What follows is a table of 14 crystals of space group Pmn2_1. The band gap and density given for each were calculated in VASP with r2SCAN+rVV10.

| crystal | band gap (eV) | density (g/cm³) |
|---|---|---|
| TiCo2MoSi2 | 0.00 | 7.1 |
| GeSnTe2 | 0.18 | 6.1 |
| ZrI2 | 0.31 | 5.9 |
| In2AsP | 0.54 | 5.2 |
| Sn2TeSe | 0.56 | 6.2 |
| CdSe4S | 0.84 | 4.0 |
| Sn2SeS | 0.85 | 5.6 |
| GeSnO2 | 1.46 | 5.3 |
| Ga2AsP | 1.57 | 4.8 |
| Al2AsP | 1.66 | 3.1 |
| PbO | 2.03 | 9.9 |
| MgZnO2 | 2.34 | 4.3 |
| InHO2 | 2.57 | 6.2 |
| HfSnO4 | 3.10 | 8.2 |

The band gap and the density do not appear to be related in any clear way for these crystals.